**Table of band gap on the k-point mesh, formation energy and volume per atom for crystals of space group I4/mmm**

The table lists the band gap on the k-point mesh, formation energy and volume per atom of 10 crystals of space group I4/mmm, calculated with PBE+U in VASP 6.6.1. A gap below 0.1 eV counts as zero.

```
crystal      gap on the k-point mesh (eV)  formation energy (eV/atom)  volume per atom (Å³)
Eu2ZnGa6Pb4                          0.00                       -0.22                  26.2
Eu2Ga10Pd                            0.00                       -0.44                  20.5
Eu3Rh4Si16                           0.00                       -0.40                  18.0
Gd4Co4Ge7                            0.00                       -0.53                  17.4
GdTm2Mn6Ge6                          0.00                       -0.46                  16.7
Ba5Fe2RuO10                          0.00                       -2.31                  16.6
SrGd2Sc2O7                           3.46                       -3.70                  13.9
SrCa2Co2O6                           1.26                       -2.35                  13.2
Sr2Ca2V3O10                          0.37                       -2.93                  12.5
SmGdIr2B8                            0.00                       -0.61                  11.3
```

The formation energy follows the volume per atom in most cases: a larger volume per atom, a higher formation energy. SrGd2Sc2O7 has a larger volume per atom than SmGdIr2B8, 13.9 Å³ against 11.3 Å³, but a lower formation energy, -3.70 eV/atom against -0.61 eV/atom. This runs against the trend. GdTm2Mn6Ge6 and Ba5Fe2RuO10 are close in volume per atom, at 16.7 Å³ and 16.6 Å³, yet their formation energy differs markedly, -0.46 eV/atom for GdTm2Mn6Ge6 and -2.31 eV/atom for Ba5Fe2RuO10.